Here are densities of states near the Fermi level for 11 crystals of space group R-3m. The calculations used LDA and were carried out in FLEUR. The structures used here come from an earlier relaxation with PBEsol. Unlike the other columns, the mean atomic mass needs no calculation. It is fixed by the formula.

\begin{tabular}{lrr}
\hline
crystal & DOS within 0.2 eV of the Fermi level (states/eV per atom) & mean atomic mass (u) \\
\hline
Li3Zn2 & 0.34 & 30 \\
In & 0.51 & 115 \\
Zr2CN & 0.26 & 52 \\
GeBi2Te2Se2 & 0.41 & 129 \\
WB2 & 0.30 & 68 \\
LiSn2As2 & 0.31 & 79 \\
NaSn2As2 & 0.33 & 82 \\
Cd2TeSe & 0.34 & 108 \\
Au3Pd3Sn2 & 0.39 & 143 \\
AgSn2As2 & 0.36 & 99 \\
Al2NiCu5 & 0.32 & 54 \\
\hline
\end{tabular}

The density of states near the Fermi level ranges from 0.26 states/eV per atom for Zr2CN to 0.51 states/eV per atom for In. Crystals with a higher mean atomic mass mostly have a higher density of states near the Fermi level as well. LiSn2As2 and Li3Zn2 run against this tendency. The mean atomic mass of LiSn2As2 is higher, at 79 u against 30 u. Yet its density of states near the Fermi level is lower, at 0.31 states/eV per atom against 0.34 states/eV per atom.